### Crystals of space group R3m that contain sulfur: band gaps

For 12 crystals of space group R3m that contain sulfur, band gaps were computed with VASP at the HSEsol level and are collected below. All structures had previously been relaxed at the r2SCAN level. Mean atomic masses follow directly from the chemical formulae and were not computed.

| crystal | band gap (eV) | mean atomic mass (u) |
|---|---|---|
| InCdSbS | 0.2 | 95.26 |
| Cd2Hg3Se2S3 | 0.5 | 108.07 |
| ZnAlSbS | 0.5 | 61.55 |
| Cd5Te4S | 1.0 | 110.45 |
| Tl3AsS3 | 1.6 | 112.03 |
| Zn3CdHgS5 | 1.7 | 66.94 |
| ZnBeTeS | 1.7 | 58.51 |
| CaAlSbS | 2.0 | 55.22 |
| Mg3Cd2Se2S3 | 2.8 | 55.19 |
| MgCdS2 | 2.8 | 50.21 |
| MgZn4S5 | 3.4 | 44.61 |
| Mg5Se2S3 | 3.6 | 37.56 |

Crystals with a larger band gap tend to have a lower mean atomic mass. This does not hold for Tl3AsS3 and InCdSbS: Tl3AsS3 has the larger band gap (1.6 eV against 0.2 eV), but its mean atomic mass is higher (112.03 u against 95.26 u). Among all entries, Mg5Se2S3 has the largest band gap at 3.6 eV, while InCdSbS has the smallest at 0.2 eV.